Results for crystals of space group R-3m: formation energy and elastic constant C13

We ran PET-OMat-S calculations in UPET for 18 crystals of space group R-3m, and the table shows the resulting formation energy and elastic constant C13.

<table>
<tr><th>crystal</th><th>formation energy (eV/atom)</th><th>C13 (GPa)</th></tr>
<tr><td>AgMo</td><td>0.5301</td><td>84.20</td></tr>
<tr><td>In2FeCu4W</td><td>0.3623</td><td>91.90</td></tr>
<tr><td>GaTlFe2Co4</td><td>0.0763</td><td>107.53</td></tr>
<tr><td>Al2Co2Cu</td><td>0.0159</td><td>77.23</td></tr>
<tr><td>Ge5Te3Se2</td><td>−0.1202</td><td>33.51</td></tr>
<tr><td>Hf2VMn4W</td><td>−0.1591</td><td>155.62</td></tr>
<tr><td>CoCuS2</td><td>−0.1669</td><td>91.45</td></tr>
<tr><td>VMoC2</td><td>−0.1984</td><td>185.23</td></tr>
<tr><td>NaN3</td><td>−0.1992</td><td>19.25</td></tr>
<tr><td>TaNiSi4</td><td>−0.2143</td><td>91.72</td></tr>
<tr><td>Ti2VMn4W</td><td>−0.2979</td><td>159.33</td></tr>
<tr><td>PtSn3Se8</td><td>−0.3728</td><td>16.92</td></tr>
<tr><td>LiAsSe2</td><td>−0.5229</td><td>21.11</td></tr>
<tr><td>ScTaP2Cl2</td><td>−0.5408</td><td>39.05</td></tr>
<tr><td>ZrTa6C7</td><td>−0.6947</td><td>196.23</td></tr>
<tr><td>LiBiS2</td><td>−0.7428</td><td>23.65</td></tr>
<tr><td>LiGaS2</td><td>−0.8646</td><td>16.17</td></tr>
<tr><td>HfNb3N4</td><td>−1.1483</td><td>235.35</td></tr>
</table>

The formation energy does not follow the elastic constant C13 in any obvious pattern within this set. The 3 crystals that contain vanadium have a mean elastic constant C13 of 166.73 GPa. The others average 76.35 GPa. The highest elastic constant C13 in this set belongs to HfNb3N4 (235.35 GPa). The lowest belongs to LiGaS2 (16.17 GPa).